This page collects calculated density, net spin moment per atom and mean nearest-neighbour distance for 6 crystals that contain silicon. The calculations used PBE as implemented in Quantum ESPRESSO. Unlike the other columns, the mean atomic mass needs no calculation and follows from the formula.

```
crystal        structure  density (g/cm³)  mean atomic mass (u)  net moment per atom (μB)  mean nearest-neighbour distance (Å)
Ni4SiGeO8          F-43m             5.54                    33                      0.57                               1.8294
Co7Si4             P-6m2             7.00                    48                      0.22                               2.2899
CoNiSi      half-Heusler             6.24                    49                      0.53                               2.3262
Sc2V2SiGe           P4mm             4.79                    49                      0.15                               2.6311
CoMoSi      half-Heusler             7.12                    61                      0.25                               2.4015
La2MnRuSi2         P-4m2             6.39                    82                      0.36                               2.6696
```

La2MnRuSi2 has the largest mean nearest-neighbour distance, at 2.6696 Å. Ni4SiGeO8 has the smallest, at 1.8294 Å. The mean atomic mass and the mean nearest-neighbour distance tend to rise together: where the mean atomic mass is higher, the mean nearest-neighbour distance is usually larger. An exception appears with CoMoSi, whose mean atomic mass of 61 u exceeds that of Sc2V2SiGe (49 u). Its mean nearest-neighbour distance, 2.4015 Å, is nevertheless smaller than that of Sc2V2SiGe, 2.6311 Å.